Mean nearest-neighbour distance and minimum direct gap for a set of crystals of space group C222

The mean nearest-neighbour distance and minimum direct gap of 15 crystals of space group C222 are given in the table below. None of these values is measured: each was calculated with PBEsol in VASP 6.6.1.

```
crystal    mean nearest-neighbour distance (Å)  minimum direct gap (eV)
Y2Sc5GaN8                                2.241                     0.23
Al5InSb6                                 2.682                     1.10
Ga6AsP5                                  2.362                     1.39
Al2GaP3                                  2.363                     1.49
ScNb2GaO8                                1.952                     2.07
SnC2O6                                   1.442                     2.33
Al2GaN3                                  1.903                     3.20
ZrHfSi2O8                                1.831                     3.68
ZrHf2GeO8                                1.975                     3.96
Hf3SnO8                                  2.047                     4.12
TiSi2O6                                  1.643                     4.26
GeC2O6                                   1.421                     4.28
ZrSi3O8                                  1.806                     4.62
ZnBe2H6                                  1.447                     5.31
SiC2O6                                   1.400                     6.58
```

The minimum direct gap ranges from 0.23 eV for Y2Sc5GaN8 up to 6.58 eV for SiC2O6. There is a general tendency for the mean nearest-neighbour distance to be smaller where the minimum direct gap is larger. One exception concerns Hf3SnO8 and SnC2O6. The minimum direct gap is larger for Hf3SnO8 (4.12 eV) than for SnC2O6 (2.33 eV), while the mean nearest-neighbour distance of Hf3SnO8, at 2.047 Å, is larger than that of SnC2O6, at 1.442 Å. Likewise, Al2GaP3 has a larger minimum direct gap than Y2Sc5GaN8 (1.49 eV and 0.23 eV respectively), but the mean nearest-neighbour distance of Al2GaP3 is larger, with 2.363 Å against 2.241 Å. For SiC2O6 6.58 eV, GeC2O6 4.28 eV, SnC2O6 2.33 eV, where one element moves down a group, each step gives a lower value of the minimum direct gap. Averaged over the 5 crystals that contain gallium, the minimum direct gap is 1.68 eV, compared with 4.02 eV for the rest.